**A look at electron affinity, ionisation energy and band gap in films with (110) faces**

The table below lists the electron affinity, ionisation energy and band gap of 15 films with (110) faces, all calculated with PBE in CP2K 2026.2. These values rest on structures that had already been relaxed with a different method, r2SCAN.

```json
[
  {"crystal": "SiGeO4(110)", "crystal structure": "I4_1md", "film": "8.6 Å", "electron affinity (eV)": 5.657, "ionisation energy (eV)": 8.7, "band gap (eV)": 3.011},
  {"crystal": "InAgS2(110)", "crystal structure": "I-42d", "film": "8.4 Å", "electron affinity (eV)": 4.536, "ionisation energy (eV)": 5.8, "band gap (eV)": 1.300},
  {"crystal": "InAgSe2(110)", "crystal structure": "I-42d", "film": "8.6 Å", "electron affinity (eV)": 4.499, "ionisation energy (eV)": 5.7, "band gap (eV)": 1.153},
  {"crystal": "AlAs(110)", "crystal structure": "–", "film": "14 Å, As at the surface", "electron affinity (eV)": 4.423, "ionisation energy (eV)": 5.3, "band gap (eV)": 0.896},
  {"crystal": "AgGaS2(110)", "crystal structure": "I-42d", "film": "8.2 Å", "electron affinity (eV)": 4.215, "ionisation energy (eV)": 6.0, "band gap (eV)": 1.792},
  {"crystal": "SiO2(110)", "crystal structure": "I-42d", "film": "8.8 Å", "electron affinity (eV)": 4.028, "ionisation energy (eV)": 8.2, "band gap (eV)": 4.129},
  {"crystal": "ZrCoBi(110)", "crystal structure": "half-Heusler", "film": "11.0 Å", "electron affinity (eV)": 3.864, "ionisation energy (eV)": 4.0, "band gap (eV)": 0.147},
  {"crystal": "Ge(110)", "crystal structure": "diamond", "film": "18.3 Å, H-capped", "electron affinity (eV)": 3.819, "ionisation energy (eV)": 4.2, "band gap (eV)": 0.424},
  {"crystal": "LiMgAs(110)", "crystal structure": "half-Heusler", "film": "8.8 Å", "electron affinity (eV)": 3.183, "ionisation energy (eV)": 4.7, "band gap (eV)": 1.516},
  {"crystal": "LuPO4(110)", "crystal structure": "I4_1/amd", "film": "4.8 Å", "electron affinity (eV)": 3.157, "ionisation energy (eV)": 7.5, "band gap (eV)": 4.294},
  {"crystal": "Li2SiO3(110)", "crystal structure": "Cmc2_1", "film": "4.6 Å", "electron affinity (eV)": 2.464, "ionisation energy (eV)": 6.6, "band gap (eV)": 4.131},
  {"crystal": "Rb2Se(110)", "crystal structure": "antifluorite", "film": "17.2 Å", "electron affinity (eV)": 1.778, "ionisation energy (eV)": 3.3, "band gap (eV)": 1.546},
  {"crystal": "LaSO(110)", "crystal structure": "Cmce", "film": "13.4 Å", "electron affinity (eV)": 1.697, "ionisation energy (eV)": 3.4, "band gap (eV)": 1.700},
  {"crystal": "Rb2SiF6(110)", "crystal structure": "Fm-3m", "film": "12.2 Å", "electron affinity (eV)": 1.415, "ionisation energy (eV)": 8.1, "band gap (eV)": 6.644},
  {"crystal": "LiF(110)", "crystal structure": "rock salt", "film": "12.9 Å", "electron affinity (eV)": 0.959, "ionisation energy (eV)": 7.1, "band gap (eV)": 6.178}
]
```

As a rule, ionisation energy and band gap rise together in this table. The tendency has exceptions, among them SiGeO4(110) and LiF(110). Although the ionisation energy of SiGeO4(110) is higher, at 8.7 eV against 7.1 eV, its band gap is smaller: 3.011 eV against 6.178 eV. Rb2SiF6(110) tops the list for band gap with 6.644 eV, while ZrCoBi(110) comes last with 0.147 eV.